## Results for crystals of three elements: mean nearest-neighbour distance and density

We calculated the mean nearest-neighbour distance and density of 10 crystals of three elements. The calculations used PET-OMat-S and were run in UPET 0.3.1.

\begin{tabular}{lrr}
\hline
crystal & mean nearest-neighbour distance (Å) & density (g/cm³) \\
\hline
YCo2Pb2 (I4/mmm) & 2.73 & 9.67 \\
Zr2WGe6 (C222) & 2.69 & 8.55 \\
In2TeN (R-3m) & 2.64 & 7.36 \\
AlCoNi (Cm) & 2.44 & 6.91 \\
LaFeO3 (cubic perovskite) & 2.14 & 6.53 \\
Ge5SnN8 (F-43m) & 1.98 & 6.51 \\
MgCdO2 (R-3m) & 2.22 & 6.02 \\
Cd3TeS2 (I-4m2) & 2.64 & 5.00 \\
Sr4SeS3 (Pm-3m) & 3.06 & 3.79 \\
Li6VBr8 (Fm-3m) & 2.71 & 3.64 \\
\hline
\end{tabular}

- At the top of the range in mean nearest-neighbour distance is Sr4SeS3, with 3.06 Å. At the bottom is Ge5SnN8, with 1.98 Å.
- The density does not follow the mean nearest-neighbour distance in any clear way here.
- The mean nearest-neighbour distance of Zr2WGe6 is 2.69 Å, close to the 2.71 Å of Li6VBr8. The density, however, is 8.55 g/cm³ for Zr2WGe6 and 3.64 g/cm³ for Li6VBr8.